### Outward shift of the neighbours and maximum gap near the Fermi level of point defects in crystals that contain arsenic

For 15 point defects in crystals that contain arsenic, outward shift of the neighbours and maximum gap near the Fermi level were calculated with r2SCAN, using the unnamed code.

```
crystal      crystal structure                                                      defect  mean outward shift of neighbours (Å)  max. gap near the Fermi level (eV)
BeSnAs2                  I-42d                                As vacancy, cell of 31 atoms                                  0.48                                 0.3
GaBAs2                     R3m                          As-on-B antisite, cell of 28 atoms                                  0.35                                 0.8
In2CdSiAs4               I-42m                         In-on-Si antisite, cell of 32 atoms                                  0.22                                 0.6
Al2InAsP2                 P3m1  As-on-Al antisite (next to 3 As and 1 P), cell of 54 atoms                                  0.13                                 0.5
Al2Ga4As3P3                 P1            P-on-Ga antisite (site 2 of 4), cell of 36 atoms                                  0.06                                 0.4
Tl3AsSe2S                   Cm                  Tl vacancy (5-fold site), cell of 27 atoms                                  0.03                                 1.2
AlGaBAs3                  P3m1                         Al-on-Ga antisite, cell of 24 atoms                                  0.00                                 0.6
Ga3AsP2                     Cm           Ga-on-As antisite (site 1 of 2), cell of 36 atoms                                  0.00                                 1.1
Ga3AlAs4                 P-43m                         Ga-on-Al antisite, cell of 64 atoms                                  0.00                                 1.3
Ga2SbAs                   Pmm2           Ga-on-As antisite (site 2 of 3), cell of 24 atoms                                 −0.02                                 0.2
BAs                zinc blende                                 B vacancy, cell of 53 atoms                                 −0.02                                 0.8
Al5Ga3AsP7                 R3m                   P vacancy (site 3 of 7), cell of 47 atoms                                 −0.15                                 0.6
Al3SbAs2                  P3m1        Al vacancy (next to 3 As and 1 Sb), cell of 53 atoms                                 −0.18                                 1.1
Al3B2AsP4                  R3m            B-on-Al antisite (site 3 of 3), cell of 40 atoms                                 −0.25                                 0.5
In6As5P                     Cm                  As vacancy (site 2 of 5), cell of 35 atoms                                 −0.29                                 0.6
```

The outward shift of the neighbours does not follow the maximum gap near the Fermi level in any clear way here. The largest outward shift of the neighbours belongs to the As vacancy in BeSnAs2 (0.48 Å), the smallest to the As vacancy in In6As5P (−0.29 Å).